Minimum direct gap, shear modulus, elastic constant C12 and elastic constant C11 of crystals that contain hafnium

For 9 crystals that contain hafnium we calculated minimum direct gap, shear modulus, elastic constant C12 and elastic constant C11 with GFN1-xTB, using tblite, and collected the results in the table.

| crystal | structure | minimum direct gap (eV) | shear modulus (GPa) | C12 (GPa) | C11 (GPa) |
|---|---|---|---|---|---|
| HfSi5N8 | R-3m | 1.51 | 153.48 | 94.63 | 435.31 |
| HfSi4GeN8 | R3m | 1.84 | 140.31 | 91.30 | 403.77 |
| HfSi5N8 | F-43m | 2.35 | 108.12 | 143.45 | 335.41 |
| HfSi4GeN8 | F-43m | 1.80 | 104.55 | 137.53 | 305.01 |
| HfSi5N8 | I-4 | 2.09 | 66.24 | 170.41 | 252.56 |
| HfSi4C5 | P3m1 | 1.36 | 45.05 | 105.75 | 330.95 |
| HfSi4C5 | R3m | 1.38 | 44.30 | 106.08 | 330.50 |
| HfW3Se4S4 | P-6m2 | 0.58 | 28.98 | 42.53 | 156.39 |
| HfW3S8 | P-6m2 | 0.50 | 28.32 | 51.68 | 165.63 |

The elastic constant C11 ranges from 156.39 GPa for HfW3Se4S4 up to 435.31 GPa for HfSi5N8 (R-3m). The shear modulus and the elastic constant C11 tend to rise together: a higher shear modulus usually comes with a higher elastic constant C11.

HfSi4GeN8 (F-43m) and HfSi4C5 (P3m1) go against this. The shear modulus is 104.55 GPa for HfSi4GeN8 (F-43m) and 45.05 GPa for HfSi4C5 (P3m1), while the elastic constant C11 is 305.01 GPa for HfSi4GeN8 (F-43m) and 330.95 GPa for HfSi4C5 (P3m1), so HfSi4GeN8 (F-43m) has the lower elastic constant C11 despite its higher shear modulus. Likewise, HfSi5N8 (I-4) has a higher shear modulus than HfSi4C5 (R3m) (66.24 GPa and 44.30 GPa), but the elastic constant C11 of HfSi5N8 (I-4) is lower, at 252.56 GPa for HfSi5N8 (I-4) against 330.50 GPa for HfSi4C5 (R3m). For the 5 crystals that contain nitrogen, the mean elastic constant C11 is 346.41 GPa. For all other crystals it is 245.87 GPa.